The formation energy, elastic constant C44, elastic constant C13 and elastic constant C33 of 11 crystals of space group P4/mmm follow, all computed in UPET 0.3.1 with PET-MAD-S 1.6.

| crystal | formation energy (eV/atom) | C44 (GPa) | C13 (GPa) | C33 (GPa) |
|---|---|---|---|---|
| Cs2CuBiI6 | -1.0450 | 8.66 | 13 | 32 |
| Al5InN6 | -1.1023 | 232.07 | 165 | 356 |
| TiNbCN | -1.2732 | 126.26 | 100 | 587 |
| In2CN | 0.7565 | 101.62 | 109 | 251 |
| TiNbSi2 | -0.3842 | 13.96 | 23 | 337 |
| Cs2CuBiCl6 | -1.4813 | 11.63 | 21 | 40 |
| Hf2TaNbC4 | -0.9243 | 128.03 | 81 | 567 |
| BaAlS2F | -2.3509 | 71.43 | 54 | 133 |
| NaSc2AgTe3Se | -1.0978 | 21.03 | 34 | 141 |
| AlTlAs2 | 0.0550 | 3.48 | 34 | 59 |
| NbWCN | -0.2879 | 38.19 | 141 | 646 |

Crystals with a higher elastic constant C13 tend to have a higher elastic constant C44 as well. Not every pair follows the rule. The elastic constant C13 of NbWCN is higher than that of Hf2TaNbC4, 141 GPa against 81 GPa, yet its elastic constant C44, 38.19 GPa, is lower than that of Hf2TaNbC4, 128.03 GPa. A further exception involves AlTlAs2 and Cs2CuBiCl6. Of the two, AlTlAs2 has the higher elastic constant C13 (34 GPa versus 21 GPa) and yet the lower elastic constant C44 (3.48 GPa versus 11.63 GPa).